The table lists net spin moment per atom and formation energy for 17 crystals of four elements, calculated with PBE in VASP. The mass column is derived from the formula alone.

```
crystal	net moment per atom (μB)	formation energy (eV/atom)	mean atomic mass (u)
MnNiC2O6 (R-3)	0.30	-1.31	23.36
TiV2MoO8 (Cmmm)	0.32	-2.40	31.14
FeCuGe2O6 (R3)	0.50	-1.27	36.06
HfTi2VO8 (Pm)	0.08	-2.97	37.76
CaTiRu2O6 (R32)	0.18	-1.72	38.61
Mg2Co3HgO6 (P3m1)	0.52	-1.25	43.50
HfTiNi2O6 (R3)	0.40	-2.19	43.97
Al3Fe3Se4O4 (R3m)	0.65	-0.98	44.88
TiNb4C2N3 (P-6m2)	0.03	-0.80	48.55
YVCo3B (P6/mmm)	0.00	-0.36	54.58
V8Mn2Ge6C (P-31m)	0.20	-0.35	56.78
Sc2Co2SiSn (Fmm2)	0.02	-0.28	59.10
Zr2Ni3Si2Ge2 (Cmce)	0.00	-0.67	62.22
CsCaMn4As4 (P4/mmm)	0.00	-0.47	69.24
ScIn2Fe4Ag2 (P6_3/mmc)	0.00	0.21	79.30
SrGaNi2Au (P4/nmm)	0.00	-0.27	94.34
V2AgPd2Sb4 (I4/mmm)	0.00	0.10	101.07
```

Crystals with a larger net spin moment per atom mostly have a lower mean atomic mass. The tendency does not hold for Al3Fe3Se4O4 and MnNiC2O6. Despite a larger net spin moment per atom (0.65 μB against 0.30 μB), Al3Fe3Se4O4 has a higher mean atomic mass, 44.88 u against 23.36 u. The same break in the trend shows for Mg2Co3HgO6 and TiV2MoO8. The net spin moment per atom of Mg2Co3HgO6 is larger, 0.52 μB against 0.32 μB, while its mean atomic mass (43.50 u) is higher than that of TiV2MoO8 (31.14 u). Mean net spin moment per atom: 0.37 μB for the 8 crystals that contain oxygen, 0.03 μB for the rest.